### Results for crystals of space group F-43m: elastic constant C44 and shear modulus

This table contains elastic constant C44 and shear modulus of 17 crystals of space group F-43m, computed at the PET-OMat-S level with UPET.

| crystal | C44 (GPa) | shear modulus (GPa) |
|---|---|---|
| Co4WMo | 126 | 123.63 |
| Hf5SiN8 | 93 | 91.35 |
| ZnNiCuPd | 90 | 41.38 |
| Cr4CdCoO8 | 89 | 69.99 |
| ErNbMo4 | 57 | 51.65 |
| YTiFe4 | 55 | 50.59 |
| CeZrNi4 | 51 | 43.29 |
| Li2AlPd | 45 | 28.93 |
| GaW4S8 | 43 | 40.24 |
| Ge7Sn8C | 35 | 26.92 |
| YMgCdAu | 31 | 19.75 |
| MgSc4MnSe8 | 27 | 20.40 |
| ZrSiO4 | 27 | 20.11 |
| YMgAuSn | 17 | 14.58 |
| AlGaRu4O8 | 16 | 32.45 |
| LaSmCrGa6 | 15 | 27.11 |
| LaCeCu4 | 14 | 17.21 |

- Of the listed crystals, Co4WMo has the highest elastic constant C44, at 126 GPa, and LaCeCu4 the lowest, at 14 GPa.
- In general, the elastic constant C44 is higher where the shear modulus is higher.
- Not all crystals follow this pattern. For AlGaRu4O8, the shear modulus is 32.45 GPa and thus higher than the 19.75 GPa of YMgCdAu, while the elastic constant C44 of AlGaRu4O8 (16 GPa) is lower than that of YMgCdAu (31 GPa).
- A further exception is given by LaSmCrGa6 and ZrSiO4: the shear modulus of LaSmCrGa6 is higher (27.11 GPa against 20.11 GPa), yet its elastic constant C44 is lower (15 GPa against 27 GPa).
- A mean elastic constant C44 of 25 GPa is found for the 3 crystals that contain gallium. For the others, the mean is 54 GPa.